We start from 14 crystals that contain oxygen. For each of them the table gives the density of states near the Fermi level, density and volume per atom, calculated at the LDA level with SIESTA.

| crystal | DOS within 0.2 eV of the Fermi level (states/eV per atom) | density (g/cm³) | volume per atom (Å³) |
|---|---|---|---|
| BaNaZr2O6 (P4/mmm) | 0.568 | 5.2 | 14.09 |
| Sr2ZrNbO6 (I4/m) | 0.222 | 5.8 | 13.05 |
| InCuSn2O6 (Pmm2) | 0.280 | 6.2 | 13.74 |
| Ba2TiNbO6 (P4/mmm) | 0.189 | 6.6 | 12.83 |
| SrFeCO2 (P4/mmm) | 0.395 | 5.6 | 11.06 |
| CdO (rock salt) | 0.211 | 8.5 | 12.57 |
| TiCuO2 (R-3m) | 0.519 | 5.6 | 10.57 |
| BaNb2PbO6 (P4/mmm) | 0.286 | 7.9 | 13.16 |
| HfCu2SnO4 (Cm) | 0.208 | 7.8 | 12.97 |
| NbO2 (I4_1/amd) | 0.235 | 6.1 | 11.40 |
| TiBiO3 (cubic perovskite) | 0.466 | 8.5 | 11.89 |
| TaSeO (Cmmm) | 0.493 | 9.6 | 15.91 |
| SrHfTi2O6 (P4/mmm) | 0.438 | 6.9 | 11.06 |
| MgHgPd2O4 (C2/m) | 0.581 | 8.4 | 12.43 |

Knowing the density of states near the Fermi level of a crystal here tells us little about its volume per atom. Averaged over the 4 crystals that contain niobium, the density of states near the Fermi level is 0.233 states/eV per atom. For the remaining crystals the average is 0.416 states/eV per atom.

Whether all of these crystals can be made is not something these calculations can show, and some of them exist only on paper.